Overview of crystals that contain cadmium with calculated entropy at 298 K and effective electron mass

This table gives calculated values, not measured ones: the entropy at 298 K and effective electron mass of 12 crystals that contain cadmium, obtained with PBEsol in VASP 6.6.1.

```
crystal,structure,entropy at 298 K (J/(K·mol of atoms)),electron mass (mₑ)
CdSO4,I-4,24.72,0.66
Mg3CdTe4,Cm,41.44,0.15
Cd4Te3S,Cm,45.43,0.06
Cd4Te3Se,P-43m,46.45,0.05
In2CdTe4,I-4,47.31,0.08
CdPb3F8,Pm-3m,34.60,1.54
Zn3CdTe4,P-43m,42.62,0.08
Zn2CdS3,I-4m2,31.74,0.15
CaCdC2O6,R-3,18.92,0.85
MgCdGe2O6,R3,17.14,0.26
Cd3HgS4,Cm,38.33,0.08
Mg3CdO4,Pm-3m,19.68,0.25
```

Where the entropy at 298 K is higher, the effective electron mass is mostly smaller. The tendency does not hold between CdPb3F8 and MgCdGe2O6: the entropy at 298 K is 34.60 J/(K·mol of atoms) for CdPb3F8 and 17.14 J/(K·mol of atoms) for MgCdGe2O6, but the effective electron mass is 1.54 mₑ for CdPb3F8 and 0.26 mₑ for MgCdGe2O6, so CdPb3F8 has the larger effective electron mass.